We calculated the mean nearest-neighbour distance, density and formation energy for 6 crystals that contain antimony using PBE in VASP 6.6.1, and the results are gathered in the table. Unlike the other columns, the mean atomic mass comes from the formula alone and needs no calculation.

```
crystal,structure,mean atomic mass (u),mean nearest-neighbour distance (Å),density (g/cm³),formation energy (eV/atom)
Ga5Sb2As3,Imm2,82,2.524,5.189,-0.254
ScZn2SbO6,Fm-3m,39,2.137,5.146,-1.373
Al5BiSb4,I-4m2,83,2.710,4.477,-0.117
ScHg2SbO6,Fm-3m,66,2.166,8.292,-1.271
Ag3Bi2SbO6,P-3m1,80,2.455,8.488,-0.587
In6SbAs4P,Cm,95,2.656,5.239,-0.207
```

Of all entries, Al5BiSb4 has the highest formation energy (-0.117 eV/atom) and ScZn2SbO6 has the lowest formation energy (-1.373 eV/atom). In this set the mean nearest-neighbour distance follows the formation energy without exception, so both properties put the crystals in the same order. Averaged over the 3 crystals that contain oxygen, the formation energy is -1.077 eV/atom, compared with -0.193 eV/atom for the rest.